We ran PBEsol calculations in VASP for 10 crystals that contain zirconium. The table shows the resulting density of states near the Fermi level and formation energy. The column for mean atomic mass comes from the formula alone.

<table>
<tr><th>crystal</th><th>structure</th><th>DOS within 0.2 eV of the Fermi level (states/eV per atom)</th><th>mean atomic mass (u)</th><th>formation energy (eV/atom)</th></tr>
<tr><td>ZrTi2NbN4</td><td>R3m</td><td>0.396</td><td>42</td><td>-1.7500</td></tr>
<tr><td>ZrNb4N5</td><td>Immm</td><td>0.359</td><td>53</td><td>-1.3726</td></tr>
<tr><td>ZrTaV2N4</td><td>R-3m</td><td>0.572</td><td>54</td><td>-1.3167</td></tr>
<tr><td>Zr6Al2CO</td><td>C2/m</td><td>0.635</td><td>63</td><td>-1.0203</td></tr>
<tr><td>ZrNbMo2N4</td><td>P2/m</td><td>0.320</td><td>54</td><td>-0.9970</td></tr>
<tr><td>ZrVMoN3</td><td>Imm2</td><td>0.617</td><td>47</td><td>-0.9355</td></tr>
<tr><td>ZrCoNiSi2</td><td>I-4m2</td><td>0.706</td><td>53</td><td>-0.8739</td></tr>
<tr><td>ZrPd2Si2</td><td>I4/mmm</td><td>0.538</td><td>72</td><td>-0.8698</td></tr>
<tr><td>Zr2TiTaSi4</td><td>Pm</td><td>0.429</td><td>65</td><td>-0.8433</td></tr>
<tr><td>ZrW2MoN4</td><td>P3m1</td><td>0.361</td><td>76</td><td>-0.7368</td></tr>
</table>

The formation energy tends to follow the mean atomic mass. Higher values of one mostly come with higher values of the other. An example against the trend: ZrTaV2N4 has a mean atomic mass of 54 u, ZrVMoN3 one of 47 u. The formation energy of ZrTaV2N4 is -1.3167 eV/atom, which is lower than -0.9355 eV/atom for ZrVMoN3. Likewise, Zr6Al2CO and ZrCoNiSi2 do not follow the tendency. The mean atomic mass is higher for Zr6Al2CO (63 u) than for ZrCoNiSi2 (53 u). The formation energy of Zr6Al2CO is nonetheless lower (-1.0203 eV/atom vs. -0.8739 eV/atom). The highest formation energy in the table belongs to ZrW2MoN4, at -0.7368 eV/atom. The lowest belongs to ZrTi2NbN4, at -1.7500 eV/atom.